The table below lists the work function and density of states near the Fermi level of 12 films that contain carbon. All values were calculated with rev-vdW-DF2 in CP2K. Before these calculations, the structures had been relaxed with a different method, PBE.

```
crystal,crystal structure,film,work function (eV),DOS within 0.2 eV of the Fermi level (states/eV per atom)
MoSiC2(11-20),P6_3mc,4.7 Å,4.90,0.330
Ta2NbV2C5(010),Immm,8.8 Å,4.20,0.475
ZrTa2C3(010),Pmmn,6.8 Å,3.77,0.258
Nb2MoCN2(11-20),P-6m2,7.4 Å,4.38,0.613
HfTaC2(11-20),R-3m,9.7 Å,4.05,0.385
Si5Ge3C2(100),I-4m2,7.1 Å,4.76,0.219
TiNb2CN2(110),I4mm,6.6 Å,3.53,0.441
TaSiC2(11-20),R3m,9.6 Å,4.28,0.245
Hf3CN2(110),I4/mmm,11.4 Å,2.92,0.242
HfNbC2(11-20),R-3m,4.8 Å,4.08,0.580
Hf2Ti2CN(010),Cmmm,11.4 Å,3.55,0.806
Si3SnC2(11-20),P3m1,3.5 Å,4.47,0.399
```

At 0.806 states/eV per atom, the density of states near the Fermi level of Hf2Ti2CN(010) is the highest in this set, while Si5Ge3C2(100) has the lowest density of states near the Fermi level, 0.219 states/eV per atom. In this table, the work function and the density of states near the Fermi level show no clear relation to each other.